Band gap, mean nearest-neighbour distance and surface energy for films that contain lead

Given below: band gap, mean nearest-neighbour distance and surface energy of 9 films that contain lead. All values were calculated with PBEsol, using CP2K 2026.2.

| crystal | crystal structure | film | band gap (eV) | mean nearest-neighbour distance (Å) | surface energy (J/m²) |
|---|---|---|---|---|---|
| PbS(001) | rock salt | 12.0 Å | 1.163 | 2.7834 | 0.26 |
| CdPbSe2(10-10) | P6_3mc | 7.3 Å | 1.288 | 2.7066 | 0.17 |
| Pb4TeSe2S(100) | C2/m | 14.2 Å | 0.996 | 2.8812 | 0.49 |
| RhPb(10-10) | P6/mmm | 6.5 Å | 0.000 | 2.7426 | 1.20 |
| Y2Pd2Pb(100) | P4/mbm | 3.9 Å | 0.000 | 2.8200 | 1.37 |
| SnPbTeS(100) | Pmmn | 8.7 Å | 0.390 | 2.7777 | 0.34 |
| PbTe(001) | rock salt | 13.1 Å | 0.887 | 3.0909 | 0.23 |
| CdPbTe2(11-20) | R-3m | 6.6 Å | 0.000 | 2.9422 | 0.47 |
| SnPbSeS(11-20) | R3m | 8.5 Å | 0.878 | 2.7307 | 0.34 |

Band gap and surface energy mostly run opposite: a larger band gap usually means a lower surface energy. Pb4TeSe2S(100) and SnPbTeS(100) go against this. Pb4TeSe2S(100) has the larger band gap (0.996 eV against 0.390 eV), yet its surface energy is higher: 0.49 J/m² against 0.34 J/m². The 3 crystals that contain selenium have a mean band gap of 1.054 eV, the others one of 0.407 eV.